Calculated effective electron mass, minimum direct gap and effective hole mass of crystals of three elements

Below are 20 crystals of three elements with their effective electron mass, minimum direct gap and effective hole mass. I computed every value in FLEUR MaX-R8.1 at the PW91 level. All structures come from an earlier relaxation with PBE, and I used them as they were.

```
crystal      structure  electron mass (mₑ)  minimum direct gap (eV)  hole mass (mₑ)
Y3C2I            P-3m1                0.34                     0.35            0.36
Sc3C2I           P-3m1                0.44                     0.65            0.37
Al2SbAs          P-4m2                0.11                     0.68            0.17
InBN2            P-4m2                0.14                     0.69            0.27
Zn3HgS4           P3m1                0.12                     0.77            0.41
GaBP2            P-4m2                0.26                     0.78            0.25
GaBP2              R3m                0.38                     0.79            0.28
HfNiSi    half-Heusler                0.64                     1.15            0.69
LiAg3I4           C2/m                0.34                     1.29            0.54
Sc5Al2N7          R-3m                0.31                     1.31            0.42
Sc5Ga2N7          R-3m                0.39                     1.38            0.66
TiSiC2             R3m                0.80                     1.38            1.41
YGa2N3           P-3m1                0.29                     1.38            0.69
Sc5In2N7          R-3m                0.51                     1.52            0.41
ScInN2           P-4m2                0.27                     1.83            1.15
LuNbO4            Cmmm                0.89                     2.38            3.44
YNbO4             Cmmm                0.89                     2.44            2.26
Ag2SiF6          Fm-3m                0.51                     2.70            4.45
GaAl3N4          P-43m                0.35                     3.33            0.63
YGaO3             R-3c                0.50                     3.72            1.18
```

I see a steady rise of the effective electron mass along Sc5Al2N7 0.31 mₑ, Sc5Ga2N7 0.39 mₑ, Sc5In2N7 0.51 mₑ, where a single element moves down a group. Crystals with a larger effective electron mass mostly have a larger effective hole mass as well. Compare Sc3C2I with ScInN2. With 0.44 mₑ against 0.27 mₑ, Sc3C2I has a larger effective electron mass, yet its effective hole mass of 0.37 mₑ is smaller than the 1.15 mₑ of ScInN2. The mean effective electron mass comes to 0.76 mₑ over the 3 crystals that contain oxygen, and to 0.36 mₑ over all others.